## Volumes per atom for crystals of two elements

Below are the volumes per atom of 21 crystals of two elements. These were computed, not measured. We used PBE as run in the unnamed code. Unlike the other columns, the mean atomic mass was not computed. It was derived from the formula.

```
crystal,mean atomic mass (u),volume per atom (Å³)
Al3H (Pmmn),20,13.52
MoSi2 (P6_222),51,13.54
Si3Sn4 (P-43m),80,30.02
Be3Ga2 (Pm-3m),33,15.65
Cu2Re (P4/nmm),104,13.59
CaO (I-43m),28,22.70
Nb3Re (Cu3Au type),116,17.69
Ba2Be (antifluorite),95,42.13
SiC2 (P6/mmm),17,15.90
B3As2 (R-3m),36,11.55
Re3I (Cu3Au type),171,16.82
B3P (I4/mmm),16,8.84
Ge2N (P4_2/nmc),53,15.96
Ta2F (CdI2 type),127,15.26
AlNi (CsCl type),43,12.11
NiPt4 (P6_3/mmc),168,14.88
Mg2O (rutile),22,14.36
Al4P (I4/mmm),28,20.81
TeS2 (Pn-3m),64,32.10
Na2C (I4/mmm),19,19.59
Mo2As (R-3m),89,16.01
```

Of all the crystals, Ba2Be reached the largest volume per atom: 42.13 Å³. B3P had the smallest volume per atom: 8.84 Å³. Knowing the mean atomic mass did not help to predict the volume per atom here. The two were not clearly related.